The table below lists maximum gap near the Fermi level, change in volume per atom and maximum atomic spin moment for 6 point defects in crystals that contain ruthenium, all calculated with r2SCAN in the unnamed code.

| crystal | crystal structure | defect | max. gap near the Fermi level (eV) | change in volume (%) | max. spin moment of an atom (μB) |
|---|---|---|---|---|---|
| SrRuP2O8 | C2/m | 12.5% N | 0.75 | 0.9 | 0.494 |
| LaSc2RuO6 | R3 | 25% Zr | 1.72 | 1.7 | 0.573 |
| RuP2 | Pnnm | 12.5% Co | 0.28 | -1.1 | 0.787 |
| RuS2 | Pnnm | Mn-doped, cell of 24 atoms | 0.62 | -0.8 | 1.220 |
| LiRuBi2O6 | P2_1/c | Sn-doped, cell of 40 atoms | 0.26 | -0.1 | 1.650 |
| Ba2LaRuO6 | R-3 | N-doped, cell of 30 atoms | 0.38 | 0.5 | 1.807 |

Sorting by maximum gap near the Fermi level mostly sorts by maximum atomic spin moment in reverse: crystals with a larger maximum gap near the Fermi level generally show a smaller maximum atomic spin moment. LaSc2RuO6 with 25% Zr and SrRuP2O8 with 12.5% N are a case where it does not hold. LaSc2RuO6 with 25% Zr has 1.72 eV for maximum gap near the Fermi level and SrRuP2O8 with 12.5% N has 0.75 eV, yet the maximum atomic spin moment of LaSc2RuO6 with 25% Zr is larger, at 0.573 μB against 0.494 μB. For maximum atomic spin moment, the range runs from 0.494 μB for SrRuP2O8 with 12.5% N up to 1.807 μB for N-doped Ba2LaRuO6.